Density of states near the Fermi level and defect formation energy in point defects in crystals that contain zinc

This table reports calculated density of states near the Fermi level and defect formation energy for 9 point defects in crystals that contain zinc. The calculations used PBEsol in VASP.

```
crystal	crystal structure	defect	DOS within 0.4 eV of the Fermi level (states/eV per atom)	defect formation energy (eV)
Zr3ZnCu2	Fd-3m	Zn-on-Zr antisite, cell of 24 atoms	0.97	0.11
ZnPt3	Cu3Au type	Zn-on-Pt antisite, cell of 32 atoms	0.72	0.75
CaHfZnIr	F-43m	Zn-on-Hf antisite, cell of 32 atoms	0.56	0.76
CaZnNiP2	I-4m2	P vacancy, cell of 24 atoms	0.38	0.22
LiZn3CdPt3	P-4m2	Zn vacancy (next to 4 Cd, 4 Pt and 4 Zn), cell of 31 atoms	0.34	0.66
LiZn	CsCl type	Zn vacancy, cell of 31 atoms	0.30	0.41
ZnAg3	Cu3Au type	Zn vacancy, cell of 31 atoms	0.29	0.85
Zn3CrAs2Cl2	Cmm2	As-on-Zn antisite (site 1 of 2), cell of 32 atoms	0.23	1.42
Mg2ZnHgO4	P4/mmm	Zn-on-Mg antisite, cell of 32 atoms	0.09	2.80
```

- Among the entries, the highest defect formation energy belongs to the Zn-on-Mg antisite in Mg2ZnHgO4, at 2.80 eV, and the lowest to the Zn-on-Zr antisite in Zr3ZnCu2, at 0.11 eV.
- For the majority of entries, a higher defect formation energy is accompanied by a lower density of states near the Fermi level.
- The Zn-on-Hf antisite in CaHfZnIr and the Zn vacancy in LiZn run counter to this trend. The defect formation energy is 0.76 eV for the Zn-on-Hf antisite in CaHfZnIr and 0.41 eV for the Zn vacancy in LiZn, whereas the density of states near the Fermi level is 0.56 states/eV per atom and 0.30 states/eV per atom, so that the density of states near the Fermi level of the Zn-on-Hf antisite in CaHfZnIr is higher despite its higher defect formation energy.
- Likewise, the Zn-on-Pt antisite in ZnPt3 has a higher defect formation energy than the P vacancy in CaZnNiP2 (0.75 eV and 0.22 eV, respectively), while the density of states near the Fermi level of the Zn-on-Pt antisite in ZnPt3 (0.72 states/eV per atom) is higher than that of the P vacancy in CaZnNiP2 (0.38 states/eV per atom).

All defects are taken as neutral. Their energies are given for atoms exchanged with the pure elements.